Films with (110) faces, with calculated density of states near the Fermi level, surface energy and work function

VASP 6.6.1 was used to calculate the density of states near the Fermi level, surface energy and work function of 9 films with (110) faces with PBEsol, and the results were entered in the table.

| crystal | crystal structure | film | DOS within 0.2 eV of the Fermi level (states/eV per atom) | surface energy (J/m²) | work function (eV) |
|---|---|---|---|---|---|
| ZrSi(110) | Cmcm | 14.0 Å | 0.6 | 2.630 | 2.8 |
| Li2GaPt(110) | F-43m | 6.3 Å | 0.4 | 1.087 | 3.7 |
| SrZn2N2(110) | P2/m | 5.1 Å | 0.1 | 0.196 | 2.9 |
| Hf3TiC4(110) | P4/mmm | 6.8 Å | 0.2 | 1.925 | 4.1 |
| ZrTi2CN2(110) | I4/mmm | 8.8 Å | 0.3 | 1.243 | 3.0 |
| Ta2AlCu(110) | Pmmm | 9.2 Å | 0.8 | 2.268 | 4.7 |
| Nb3Co2Mo(110) | Fmm2 | 6.4 Å | 1.2 | 2.944 | 4.3 |
| Al2GaCo3(110) | P4/mmm | 4.0 Å | 1.5 | 2.303 | 4.7 |
| ScRu(110) | CsCl type | 11.2 Å | 0.8 | 2.024 | 4.1 |

Crystals with a higher surface energy tended to have a higher density of states near the Fermi level as well. The tendency did not hold for Hf3TiC4(110) and Li2GaPt(110). With a higher surface energy (1.925 J/m² against 1.087 J/m²), Hf3TiC4(110) nevertheless had the lower density of states near the Fermi level of the two (0.2 states/eV per atom against 0.4 states/eV per atom). Nb3Co2Mo(110) showed the highest surface energy in the table (2.944 J/m²), while the lowest surface energy, 0.196 J/m², was found for SrZn2N2(110).